We calculated the bulk modulus and density of 13 crystals of four elements with MACE-MPA-0 in MACE 0.3.16 and give the results in the table. The mean atomic mass is not a calculated result. It follows directly from the formula.

<table>
<tr><th>crystal</th><th>structure</th><th>bulk modulus (GPa)</th><th>mean atomic mass (u)</th><th>density (g/cm³)</th></tr>
<tr><td>HfSn3Se2S6</td><td>Cm</td><td>33</td><td>73.7</td><td>4.9</td></tr>
<tr><td>NbSnPb2O6</td><td>P4/mmm</td><td>133</td><td>72.2</td><td>8.5</td></tr>
<tr><td>Ca2SnPBr3</td><td>P4/mmm</td><td>32</td><td>67.1</td><td>3.7</td></tr>
<tr><td>Mn3Co4WP4</td><td>Pm</td><td>142</td><td>59.0</td><td>8.6</td></tr>
<tr><td>HfTiNb2Si8</td><td>Amm2</td><td>166</td><td>53.1</td><td>5.8</td></tr>
<tr><td>NaLiAl2Se4</td><td>C222_1</td><td>28</td><td>50.0</td><td>3.2</td></tr>
<tr><td>W2MoTeO12</td><td>P1</td><td>76</td><td>49.0</td><td>5.8</td></tr>
<tr><td>TiMo3C3N</td><td>P3m1</td><td>330</td><td>48.2</td><td>7.7</td></tr>
<tr><td>AlGaIn2O6</td><td>P-6m2</td><td>168</td><td>42.2</td><td>6.0</td></tr>
<tr><td>Co2NiRuSi8</td><td>Cm</td><td>172</td><td>41.9</td><td>5.1</td></tr>
<tr><td>CrWMo2B16</td><td>P-1</td><td>281</td><td>30.0</td><td>6.0</td></tr>
<tr><td>AlGaB2N4</td><td>P-42m</td><td>230</td><td>21.8</td><td>4.3</td></tr>
<tr><td>ZnBe10CdO12</td><td>P1</td><td>172</td><td>19.2</td><td>3.9</td></tr>
</table>

In most cases a crystal whose bulk modulus is higher than another's has a mean atomic mass that is lower. This does not hold for NbSnPb2O6 against NaLiAl2Se4. With 133 GPa its bulk modulus is higher than the 28 GPa of NaLiAl2Se4, but its mean atomic mass is higher: 72.2 u compared with 50.0 u. The tendency also breaks for TiMo3C3N and ZnBe10CdO12. The bulk modulus is higher for TiMo3C3N (330 GPa) than for ZnBe10CdO12 (172 GPa), yet the mean atomic mass is higher for TiMo3C3N (48.2 u) than for ZnBe10CdO12 (19.2 u). No crystal here has a bulk modulus above that of TiMo3C3N, which is 330 GPa, and none has one below that of NaLiAl2Se4, which is 28 GPa. Averaged over the 3 crystals that contain tin, the bulk modulus is 66 GPa. Over the rest it is 176 GPa.